Point defects in crystals that contain silicon and their computed maximum atomic spin moment and gap between filled and empty levels

The table lists maximum atomic spin moment and gap between filled and empty levels for 8 point defects in crystals that contain silicon. All values were calculated with PBE+D3(BJ) in GPAW. The geometries used here were relaxed with PBE first.

| crystal | crystal structure | defect | max. spin moment of an atom (μB) | gap between filled and empty levels (eV) |
|---|---|---|---|---|
| Si5GeN8 | I-4 | B-doped, cell of 28 atoms | 0.0 | 0.000 |
| Si2SnO6 | C2 | Ga-doped, cell of 36 atoms | 0.1 | 0.000 |
| SiGeO4 | P2_1 | Ga-doped, cell of 24 atoms | 0.1 | 0.033 |
| Si3Ge3N8 | C2 | N vacancy (site 2 of 4), cell of 27 atoms | 0.1 | 0.000 |
| MgSiN2 | Pna2_1 | Mg vacancy, cell of 31 atoms | 0.2 | 0.000 |
| Si2GeN4 | Pm | C-doped, cell of 28 atoms | 0.2 | 0.522 |
| Si3N4 | P6_3/m | C-doped, cell of 28 atoms | 0.2 | 0.402 |
| SiCO4 | C222_1 | 6.25% N | 0.3 | 1.068 |

Crystals with a larger gap between filled and empty levels mostly have a larger maximum atomic spin moment as well. One exception involves Ga-doped SiGeO4 and the Mg vacancy in MgSiN2. Of the two, Ga-doped SiGeO4 has the larger gap between filled and empty levels, 0.033 eV to 0.000 eV. Its maximum atomic spin moment, at 0.1 μB, is smaller than the 0.2 μB of the Mg vacancy in MgSiN2.